### Crystals of space group R3 that contain oxygen and their calculated volume per atom, density, lattice parameter c and band gap

For 9 crystals of space group R3 that contain oxygen, the volume per atom, density, lattice parameter c and band gap given below were obtained from LDA calculations performed in CP2K.

| crystal | volume per atom (Å³) | density (g/cm³) | c (Å) | band gap (eV) |
|---|---|---|---|---|
| Ag2BiPO6 | 12.139 | 7.55 | 14.6007 | 0.00 |
| Ag2BiAsO6 | 12.794 | 7.73 | 14.9002 | 0.00 |
| Ag2BiSbO6 | 13.564 | 7.87 | 14.9513 | 0.00 |
| CdCo2SnO6 | 10.227 | 7.22 | 13.8123 | 0.54 |
| ZrMn2SnO6 | 11.405 | 6.05 | 14.1083 | 1.10 |
| MgTi2GeO6 | 10.606 | 4.52 | 14.1074 | 1.47 |
| Sc2SnPbO6 | 12.518 | 6.79 | 14.4776 | 2.22 |
| TiZn2SnO6 | 10.524 | 6.21 | 13.7800 | 2.64 |
| ScGa2InO6 | 10.703 | 6.13 | 13.7873 | 2.84 |

The smallest volume per atom in the table is that of CdCo2SnO6 (10.227 Å³), and the largest volume per atom is that of Ag2BiSbO6 (13.564 Å³). Crystals with a larger volume per atom tend to have a larger lattice parameter c. Comparing Sc2SnPbO6 with Ag2BiPO6 gives a counterexample. The volume per atom of Sc2SnPbO6 (12.518 Å³) exceeds that of Ag2BiPO6 (12.139 Å³), while the lattice parameter c of Sc2SnPbO6 (14.4776 Å) is smaller than that of Ag2BiPO6 (14.6007 Å). For Ag2BiPO6 12.139 Å³, Ag2BiAsO6 12.794 Å³, Ag2BiSbO6 13.564 Å³, which differ only in one element taken down a group, the volume per atom grows steadily. A mean volume per atom of 12.832 Å³ is found for the 3 crystals that contain bismuth, against 10.997 Å³ for the rest. Band gaps from LDA are as a rule smaller than the measured values. Densities from LDA tend to be slightly too high, because the calculated volumes are usually slightly smaller than measured.